Calculated density and volume per atom for crystals that contain barium

PBEsol calculations in Quantum ESPRESSO 7.5 supplied the density and volume per atom of the 13 crystals that contain barium in the following table. Unlike the other quantities, the mean atomic mass requires no calculation beyond the formula.

| crystal | structure | density (g/cm³) | volume per atom (Å³) | mean atomic mass (u) |
|---|---|---|---|---|
| BaSrBi | I4/mmm | 6.06 | 39.65 | 145 |
| Ba2SO | P-3m1 | 5.33 | 25.16 | 81 |
| Ba3SrO4 | Pm-3m | 5.84 | 20.02 | 70 |
| Ba2ZrTiO6 | Cmcm | 6.23 | 13.58 | 51 |
| Ba3CaRu2O9 | P-3m1 | 6.53 | 13.54 | 53 |
| BaS2 | Immm | 3.82 | 29.20 | 67 |
| BaPb | Cmcm | 7.16 | 39.96 | 172 |
| Ba3BiN | P6_3/mmc | 6.37 | 33.09 | 127 |
| BaPd2 | cubic Laves | 9.36 | 20.70 | 117 |
| BaSrI2F2 | R-3m | 4.53 | 31.54 | 86 |
| BaRh2P2 | I4/mmm | 7.00 | 19.23 | 81 |
| Ba2TaInO6 | Fm-3m | 7.82 | 14.15 | 67 |
| BaMg2As2 | I4/mmm | 4.44 | 25.12 | 67 |

Sorting the table by mean atomic mass shows the volume per atom increasing for the most part. A departure from this is found for BaRh2P2 and BaS2. Although the mean atomic mass of BaRh2P2 is higher (81 u versus 67 u), its volume per atom is smaller (19.23 Å³ versus 29.20 Å³).